## Computed distance to the site's neighbours and density of states near the Fermi level: point defects in crystals that contain nitrogen

Each row of the table below is one of 7 point defects in crystals that contain nitrogen. The columns give the distance to the site's neighbours and density of states near the Fermi level, which we calculated with WC in SIESTA 5.4.2.

| crystal | crystal structure | defect | mean distance to neighbours (Å) | DOS within 0.4 eV of the Fermi level (states/eV per atom) |
|---|---|---|---|---|
| Ga2PN | P3m1 | 5.56% Si | 1.79 | 0.061 |
| W4MoN5 | Amm2 | 25% Zr | 2.27 | 0.410 |
| HfTi4N5 | R-3m | 20% O | 2.24 | 0.425 |
| Ta4NbN5 | P-6m2 | 20% C | 2.22 | 0.271 |
| GaIn3AsN3 | Pm | 16.7% Cd | 2.22 | 0.098 |
| TaV2N3 | P-6m2 | 8.33% O | 2.11 | 0.160 |
| InBSbN | P3m1 | 25% Si, −1.2% biaxial strain in the (0001) plane | 1.96 | 0.177 |

- The density of states near the Fermi level was highest for HfTi4N5 with 20% O at 0.425 states/eV per atom and lowest for Ga2PN with 5.56% Si at 0.061 states/eV per atom.
- When we sorted the crystals by density of states near the Fermi level, the distance to the site's neighbours mostly rose along with it: where the density of states near the Fermi level was higher, the distance to the site's neighbours was usually larger too.
- Not all crystals followed this. Compared with GaIn3AsN3 with 16.7% Cd, InBSbN with 25% Si had a higher density of states near the Fermi level, 0.177 states/eV per atom against 0.098 states/eV per atom, and still a smaller distance to the site's neighbours, 1.96 Å against 2.22 Å.